Density and degree of spin polarisation near the Fermi level for a set of crystals of space group Amm2

The table lists the density and degree of spin polarisation near the Fermi level of 15 crystals of space group Amm2, calculated with PBE in GPAW 26.7.0. Unlike the other columns, the mean atomic mass was not calculated but taken from the formula.

```
crystal      mean atomic mass (u)  density (g/cm³)  degree of spin polarisation (%)
MgMnSn2H6                   32.27            4.416                            34.36
MgFeSn2H6                   32.36            4.533                            32.53
NbMnB2                      42.37            7.010                            36.17
FePdB2                      45.97            8.166                            15.65
Al3CoCuRu                   50.75            6.520                             5.40
MnFeCoNi                    57.10            7.974                            59.29
LuFeC2                      63.71            9.098                            30.88
Mn3Fe2RuAs3                 66.93            8.110                            43.31
MnFeCoPd                    69.03            8.611                            60.60
Hf3VCN3                     80.06           11.709                            11.87
Co2Cu3AgSn2                 81.72            9.238                            33.54
La2Ga4FeNi                  83.91            6.815                             6.25
Zr3CoPd2Ge3                 84.81            8.381                            17.12
MnFeCoPt                    91.20           11.315                            51.75
Co2Pt4Ge3                  124.01           14.096                            42.36
```

Across the table, the degree of spin polarisation near the Fermi level spans from 5.40 % for Al3CoCuRu up to 60.60 % for MnFeCoPd. No consistent trend connects the density with the degree of spin polarisation near the Fermi level in this table.